Crystals of four elements: density of states near the Fermi level and density

The table below lists density of states near the Fermi level and density for 17 crystals of four elements. All values were calculated with optB88-vdW in SIESTA 5.4.2.

```
crystal	structure	DOS within 0.2 eV of the Fermi level (states/eV per atom)	density (g/cm³)
LuNi2B2C	I4/mmm	0.50	8.452
YRh2ReSi2	Cmmm	0.70	8.953
Ti2SiCN2	P3m1	0.22	4.831
HgSnBiAs	R3m	0.38	7.210
LaAlAu3Si	P2/m	0.39	10.738
ZrNbGe2O6	Pmm2	0.24	5.064
LiMgPdSn	F-43m	0.28	6.099
BaCaRu2O6	I-42m	0.52	6.304
NaNiCuS2	P3m1	0.87	4.126
TiSnAs2Se2	Imm2	0.74	5.630
ZrPt2GeN4	Cm	0.54	9.114
Sr2TiTaO6	P4/mmm	0.22	6.499
Ba2TiMoO6	Fm-3m	0.35	6.480
TiMoPb2O6	Fm-3m	0.40	8.524
Ga3InSbP3	Pmm2	0.02	4.532
Co2SeSO	P-6m2	0.90	5.948
ZrTi2TaSi4	Cmmm	0.57	6.150
```

For density, LaAlAu3Si is at the top with 10.738 g/cm³. NaNiCuS2 is at the bottom with 4.126 g/cm³. I see no clear relation between density of states near the Fermi level and density in this table.